The table below lists the density, bulk modulus and shear modulus of 16 crystals of space group I-4m2, as calculated with SevenNet-l3i5+D3(BJ) in SevenNet 0.13.0. Unlike the other columns, the mean atomic mass was not calculated but derived from the formula.

```
crystal     mean atomic mass (u)  density (g/cm³)  bulk modulus (GPa)  shear modulus (GPa)
Mg7Se2S5                   34.88             2.49               57.08                 16.8
Sc2AsPO8                   26.98             4.00              158.91                 72.8
Ti2SiGeO8                  27.04             4.39              246.63                 80.4
Zr2SiGeO8                  34.26             4.91              206.69                 84.5
Mg2CdHg2S5                 72.25             4.93               55.60                 13.8
Zn5TeSe2S2                 67.66             5.01               67.63                 22.2
NbInSiGeO8                 36.37             5.35              202.16                 73.7
NbInGe2O8                  40.08             5.67              191.15                 69.0
LuNbSi2O8                  37.67             5.72              225.26                 92.4
SiGeSn2O8                  38.84             5.73              190.85                 83.6
ScTaO4                     48.32             6.02              177.59                 49.2
ZrHfSiGeO8                 41.54             6.04              211.71                 88.6
HfSi2SnO8                  40.11             6.15              211.91                 94.7
ZrHfGe2O8                  45.25             6.35              205.24                 84.7
Hf2SiGeO8                  48.81             7.20              220.56                 94.0
Hf2SiSnO8                  52.65             7.27              202.19                 68.8
```

- For most entries, a higher bulk modulus is accompanied by a higher shear modulus.
- This does not hold for Ti2SiGeO8 and ZrHfSiGeO8. The bulk modulus of Ti2SiGeO8 is higher (246.63 GPa against 211.71 GPa), but its shear modulus is lower (80.4 GPa against 88.6 GPa).
- Taken together, the 3 crystals that contain sulfur give a mean shear modulus of 17.6 GPa, the remaining ones a mean of 79.7 GPa.
- Along Ti2SiGeO8 80.4 GPa, Zr2SiGeO8 84.5 GPa, Hf2SiGeO8 94.0 GPa, where only one element moves down its group, each step is accompanied by a rise in the shear modulus.
- The shear modulus ranges from 13.8 GPa for Mg2CdHg2S5 to 94.7 GPa for HfSi2SnO8.